For 15 crystals that contain boron, the table gives band gaps. The values come from PBE0@PBE calculations that I run in GPAW 26.7.0. These values use structures that I first relax with PBEsol. No calculation goes into the mean atomic mass. The formula fixes it.

| crystal | band gap (eV) | mean atomic mass (u) |
|---|---|---|
| Al2GaBSb2As2 (Cm) | 1.47 | 65.98 |
| Ba3B2N4 (P2_12_12_1) | 4.32 | 54.40 |
| GaIn2BP4 (Pm) | 1.62 | 54.26 |
| Al4BSbAs4 (Imm2) | 2.30 | 54.02 |
| Al4BAs5 (Imm2) | 2.26 | 49.33 |
| BAs (wurtzite) | 2.40 | 42.87 |
| BAs (zinc blende) | 2.45 | 42.87 |
| GaInB2N4 (Amm2) | 3.80 | 32.77 |
| BaAlBO3F2 (P-62c) | 9.07 | 32.64 |
| B6Sb (R-3m) | 3.53 | 26.66 |
| BAsO4 (I-4) | 7.13 | 24.95 |
| Al2GaBN4 (I-4) | 4.98 | 23.82 |
| BP (zinc blende) | 2.60 | 20.89 |
| AlB2N3 (I-4m2) | 5.22 | 15.10 |
| BN (zinc blende) | 6.49 | 12.41 |

The band gap ranges from 1.47 eV for Al2GaBSb2As2 up to 9.07 eV for BaAlBO3F2. On the whole, the band gap falls as the mean atomic mass rises: where the mean atomic mass is higher, the band gap tends to be smaller. Compare Ba3B2N4 with BAs (wurtzite). The mean atomic mass is 54.40 u for Ba3B2N4 and 42.87 u for BAs (wurtzite). The band gap is 4.32 eV and 2.40 eV. So Ba3B2N4 has the higher mean atomic mass and yet the larger band gap. Compare GaInB2N4 and BaAlBO3F2. Their mean atomic mass is nearly equal, 32.77 u against 32.64 u, yet the band gap is 3.80 eV for the one and 9.07 eV for the other.